## Calculated values for crystals with the Heusler structure, density of states near the Fermi level and Fermi velocity

This memo covers 11 crystals with the Heusler structure. Their density of states near the Fermi level and Fermi velocity come from r2SCAN+rVV10 calculations run in VASP and are given in the table that follows. The structures used here were first relaxed with r2SCAN. The tabulated values were then calculated on those fixed structures. Unlike the other columns, the mean atomic mass needs no calculation, since the formula alone determines it.

```
crystal,DOS within 0.2 eV of the Fermi level (states/eV per atom),mean atomic mass (u),mean Fermi velocity (×10⁵ m/s)
MgInAg2,0.20,88.72,14.6
LiPd2Sn,0.38,84.62,9.1
Li2CdGe,0.32,49.73,8.6
LiPd2Ge,0.42,73.10,7.6
MgGaNi2,0.59,52.85,5.4
LiNi2Si,0.57,38.10,5.2
TiPd2Sn,0.58,94.85,3.7
V2CrFe,0.34,52.43,3.4
TiNi2Sn,0.61,70.99,3.3
TiAlNi2,0.82,48.06,3.2
LiSc2Pt,0.74,72.98,2.3
```

The density of states near the Fermi level spans a range from 0.20 states/eV per atom for MgInAg2 up to 0.82 states/eV per atom for TiAlNi2. The table shows an inverse tendency between Fermi velocity and density of states near the Fermi level. A higher Fermi velocity mostly comes with a lower density of states near the Fermi level. When MgGaNi2 and V2CrFe are compared, the tendency is reversed: MgGaNi2 has the higher Fermi velocity, 5.4 ×10⁵ m/s against 3.4 ×10⁵ m/s, yet its density of states near the Fermi level is higher, 0.59 states/eV per atom against 0.34 states/eV per atom.